# Calculated band gap and surface energy of films with (11-20) faces

Below are the band gap and surface energy of 9 films with (11-20) faces, each obtained from a PBE calculation in GPAW 26.7.0.

```
crystal	crystal structure	film	band gap (eV)	surface energy (J/m²)
CoSi2(11-20)	CdI2 type	5.6 Å	0.0	1.4
VNiF(11-20)	R3m	6.6 Å	0.0	1.2
CaMg(11-20)	R-3m	14.8 Å	0.0	0.5
CaGa2Sb2(11-20)	R-3m	4.4 Å	0.8	0.5
AlInSbP(11-20)	P3m1	8.6 Å	1.2	0.5
Cd2SeS(11-20)	R3m	6.4 Å	1.6	0.3
In3SbAsN(11-20)	P3m1	8.3 Å	0.3	0.1
Tl3ICl2(11-20)	P-6m2	6.9 Å	2.4	0.1
AlCuTe2(11-20)	R-3m	8.0 Å	1.9	0.0
```

A larger band gap mostly goes with a lower surface energy in this table. One case against the trend: for AlInSbP(11-20) the band gap is 1.2 eV and the surface energy is 0.5 J/m², for In3SbAsN(11-20) the band gap is 0.3 eV and the surface energy is 0.1 J/m². The larger band gap here comes with the higher surface energy. AlCuTe2(11-20) sits at the bottom in surface energy with 0.0 J/m². CoSi2(11-20) sits at the top with 1.4 J/m².